# Calculated shear modulus and elastic constant C33 for crystals of space group P6_3mc

The following table gives calculated shear modulus and elastic constant C33 for 14 crystals of space group P6_3mc. The calculations used PET-OMat-S and were carried out with UPET 0.3.1. The mean atomic mass is determined by the formula and is therefore independent of the method used.

```
crystal    shear modulus (GPa)  C33 (GPa)  mean atomic mass (u)
HgZnTe2                     16      70.15                 130.3
Ga2InSb3                    23      87.84                 103.3
HfTaFe4                     65     233.45                  97.1
TaC                         55     272.27                  96.5
ScAlAu                      45      85.92                  89.6
HfFe4Mo                     61     255.53                  83.0
Hf2MoC3                     41     169.35                  81.5
Ga2InAs3                    32     119.62                  79.8
GePbC2                      83     293.39                  76.0
VInC2                       41     186.94                  47.4
Zr3SiC4                     58     261.56                  43.7
Na6ZnSe3S                   11      39.84                  42.9
Al4AsP3                     45     163.66                  34.5
MoSi2C3                     96     431.53                  31.4
```

The elastic constant C33 ranges from 39.84 GPa for Na6ZnSe3S to 431.53 GPa for MoSi2C3. As a tendency, the shear modulus is higher for crystals whose elastic constant C33 is higher.

TaC and HfTaFe4 run against the tendency: with an elastic constant C33 of 272.27 GPa against 233.45 GPa, TaC has the higher elastic constant C33, whereas its shear modulus, 55 GPa against 65 GPa, is lower. Averaged over the 6 crystals that contain carbon, the elastic constant C33 is 269.17 GPa, while the remaining crystals average 132.00 GPa.